What follows is a table of 11 films that contain gallium. For each, the band gap, ionisation energy and surface energy come from calculations with PBE, carried out in GPAW.

| crystal | crystal structure | film | band gap (eV) | ionisation energy (eV) | surface energy (J/m²) |
|---|---|---|---|---|---|
| GaAuTe2(11-20) | R3m | 6.8 Å | 0.3 | 4.8 | 0.15 |
| GaInBi2(11-20) | P3m1 | 7.0 Å | 0.4 | 4.5 | 0.23 |
| GaInS3(11-20) | R3c | 6.4 Å | 1.2 | 6.3 | 0.27 |
| GaAs(11-20) | wurtzite | 10.1 Å | 1.1 | 5.1 | 0.48 |
| CaGa2GeTe(11-20) | P6_3mc | 8.5 Å | 0.3 | 4.0 | 0.53 |
| AlGa5As6(010) | Cm | 12.2 Å | 1.0 | 5.0 | 0.56 |
| Al2GaSbAs2(100) | I-4m2 | 8.4 Å | 0.9 | 4.9 | 0.57 |
| CaGa2As2(11-20) | R-3m | 8.1 Å | 0.3 | 3.7 | 0.68 |
| GaPO4(100) | I-4 | 10.0 Å | 3.2 | 8.0 | 0.82 |
| ScGaO3(11-20) | R3c | 7.8 Å | 2.7 | 6.8 | 1.48 |
| GaAlN2(11-20) | P3m1 | 7.9 Å | 2.1 | 5.7 | 2.08 |

Crystals with a higher ionisation energy tend to have a larger band gap as well. Compare GaAuTe2(11-20) and GaInBi2(11-20): the ionisation energy is higher for GaAuTe2(11-20) (4.8 eV, against 4.5 eV), while the band gap is smaller (0.3 eV, against 0.4 eV).